## Crystals of space group I-4m2: bulk modulus, Young's modulus and transverse speed of sound

For 14 crystals of space group I-4m2, bulk modulus, Young's modulus and transverse speed of sound were computed. The method was SevenNet-0, and the program was SevenNet. The table shows the results.

<table>
<tr><th>crystal</th><th>bulk modulus (GPa)</th><th>Young's modulus (GPa)</th><th>transverse speed of sound (km/s)</th></tr>
<tr><td>Zn3Se2S</td><td>62</td><td>65.0</td><td>2.270</td></tr>
<tr><td>TiMoC</td><td>198</td><td>250.8</td><td>3.797</td></tr>
<tr><td>ZrHfC2O8</td><td>189</td><td>199.1</td><td>3.537</td></tr>
<tr><td>ZrGeO4</td><td>163</td><td>131.8</td><td>3.156</td></tr>
<tr><td>ZrCoRuSi2</td><td>179</td><td>135.3</td><td>2.661</td></tr>
<tr><td>LaNbSi2O8</td><td>170</td><td>145.7</td><td>3.369</td></tr>
<tr><td>Al3As2P</td><td>77</td><td>92.0</td><td>3.317</td></tr>
<tr><td>TiAl2Ag</td><td>91</td><td>46.7</td><td>1.767</td></tr>
<tr><td>Cd3Se2S</td><td>47</td><td>37.8</td><td>1.649</td></tr>
<tr><td>In5Sb3P2</td><td>40</td><td>34.1</td><td>1.562</td></tr>
<tr><td>TaVBi2O8</td><td>124</td><td>87.5</td><td>2.135</td></tr>
<tr><td>Hf2SiGeO8</td><td>206</td><td>234.3</td><td>3.551</td></tr>
<tr><td>Zr2SiGeO8</td><td>193</td><td>213.7</td><td>4.101</td></tr>
<tr><td>Ti2SiGeO8</td><td>228</td><td>178.2</td><td>3.886</td></tr>
</table>

Where the Young's modulus is higher, the transverse speed of sound is mostly higher too. TiMoC does not follow this. Its Young's modulus is higher than that of Zr2SiGeO8, 250.8 GPa against 213.7 GPa. Yet its transverse speed of sound is lower: 3.797 km/s against 4.101 km/s.